For 8 crystals of two elements, the net spin moment per atom, maximum zone-centre phonon frequency without LO shift and minimum optical phonon frequency were calculated with rev-vdW-DF2 in VASP 6.6.1. The results are listed in the table below.

| crystal | net moment per atom (μB) | max. phonon at Γ, no LO shift (cm⁻¹) | min. optical phonon at Γ (cm⁻¹) |
|---|---|---|---|
| CoO2 (CdI2 type) | 0.219 | 562.19 | 459.37 |
| NiCl2 (CdI2 type) | 0.667 | 261.12 | 170.45 |
| CoCl2 (CdI2 type) | 1.000 | 255.35 | 158.96 |
| FeCl2 (R-3m) | 1.333 | 273.77 | 147.98 |
| MnCl2 (CdI2 type) | 1.667 | 247.17 | 138.80 |
| NiBr2 (CdI2 type) | 0.667 | 200.58 | 104.50 |
| CoBr2 (CdI2 type) | 0.995 | 187.24 | 95.20 |
| NiI2 (CdI2 type) | 0.652 | 159.26 | 74.75 |

The net spin moment per atom is largest for MnCl2 (1.667 μB) and smallest for CoO2 (0.219 μB). Here the minimum optical phonon frequency and the net spin moment per atom do not vary together in any recognizable way. Averaged over the 4 crystals that contain chlorine, the net spin moment per atom is 1.167 μB, compared with 0.633 μB for the rest.